# Computed mean nearest-neighbour distance, energy above the bulk and layer spacing for sheets that contain indium

The following table contains the mean nearest-neighbour distance, energy above the bulk and layer spacing of 8 sheets that contain indium. These values were obtained by calculation with MACE-MPA-0+D3(BJ), run in MACE.

| crystal | form | mean nearest-neighbour distance (Å) | energy above the bulk (J/m²) | layer spacing (Å) |
|---|---|---|---|---|
| ZnIn2S4 | 2 layers | 2.437 | 0.5 | 12.185 |
| InTe | 2 layers | 2.820 | 0.3 | 8.884 |
| GaIn3Se4 | 2 layers | 2.599 | 0.3 | 8.474 |
| In2SeS | 4 layers | 2.600 | 0.3 | 8.467 |
| GaIn2Se2S | 2 layers | 2.544 | 0.3 | 8.345 |
| InS | 4 layers | 2.534 | 0.3 | 8.321 |
| GaInS2 | 3 layers | 2.452 | 0.3 | 8.138 |
| InSe | 4 layers | 2.687 | 0.5 | 4.657 |

The energy above the bulk and the mean nearest-neighbour distance did not appear to be related in any clear way for these crystals.